## Point defects in crystals that contain oxygen: distance to the site's neighbours and change in volume per atom

Values for distance to the site's neighbours and change in volume per atom of 10 point defects in crystals that contain oxygen come from PET-OMat-S calculations run in UPET.

| crystal | crystal structure | defect | mean distance to neighbours (Å) | change in volume (%) |
|---|---|---|---|---|
| Ga2O3 | C2/m | 25% Sn | 2.0588 | 10.0 |
| HfTi2GeO8 | P2/m | F-doped, cell of 24 atoms | 2.1322 | 1.5 |
| Li7BiO6 | R3 | N-doped, cell of 28 atoms | 2.1074 | 1.4 |
| Gd2O3 | P-3m1 | La-doped, cell of 30 atoms | 2.4978 | 1.2 |
| AlGaO3 | C2/m | 5.56% N | 1.9905 | 1.0 |
| LaCuO2 | R-3m | 25% Zn | 1.7992 | 0.9 |
| VCrO4 | Cmcm | 16.7% Mo | 1.7805 | 0.9 |
| ScBiSO2 | P-6m2 | Cl-doped, cell of 30 atoms | 2.9983 | 0.8 |
| MgZn3O4 | P-43m | 8.33% Cu | 2.0099 | -0.3 |
| Ba2LaRuO6 | R-3 | Hf-doped, cell of 40 atoms | 2.1454 | -3.1 |

In this set, the change in volume per atom shows no clear trend with the distance to the site's neighbours. The distance to the site's neighbours ranges from 1.7805 Å for VCrO4 with 16.7% Mo to 2.9983 Å for Cl-doped ScBiSO2.